## Calculated density, formation energy and mean nearest-neighbour distance for crystals of three elements

This table collects calculated density, formation energy and mean nearest-neighbour distance for 10 crystals of three elements, obtained with PET-OMat-S in UPET 0.3.1. The mean atomic mass in the table is not a calculated result but follows directly from the formula.

| crystal | density (g/cm³) | mean atomic mass (u) | formation energy (eV/atom) | mean nearest-neighbour distance (Å) |
|---|---|---|---|---|
| NbMnBi2 (P-3m1) | 9.8 | 141.5 | 0.346 | 2.86 |
| RbKBa6 (P-6m2) | 2.9 | 118.6 | 0.097 | 4.50 |
| Cu3PTe4 (I-42m) | 5.8 | 91.5 | −0.024 | 2.56 |
| WSiGe (Cm) | 10.8 | 94.9 | −0.105 | 2.63 |
| Nb2VC (P6_3/mmc) | 7.1 | 62.2 | −0.160 | 2.36 |
| ScZrGa2 (Pmmm) | 6.1 | 68.9 | −0.543 | 2.95 |
| Al5As2P3 (Cm) | 2.9 | 37.8 | −0.566 | 2.40 |
| Sc2GaN3 (Cmc2_1) | 4.3 | 33.6 | −1.307 | 2.02 |
| Zr5C2N3 (R-3m) | 6.9 | 52.2 | −1.498 | 2.31 |
| Zr7HfN8 (C2/m) | 8.0 | 58.1 | −1.818 | 2.28 |

The formation energy and the mean atomic mass tend to rise together: a higher formation energy usually goes with a higher mean atomic mass. Compared with Zr7HfN8, Al5As2P3 has a higher formation energy (−0.566 eV/atom against −1.818 eV/atom) but a lower mean atomic mass (37.8 u against 58.1 u), which runs against the trend. The formation energy of NbMnBi2, 0.346 eV/atom, is the highest value in the table, and that of Zr7HfN8, −1.818 eV/atom, is the lowest. For the 3 crystals that contain nitrogen, the mean formation energy comes to −1.541 eV/atom. The remaining crystals have a mean of −0.136 eV/atom.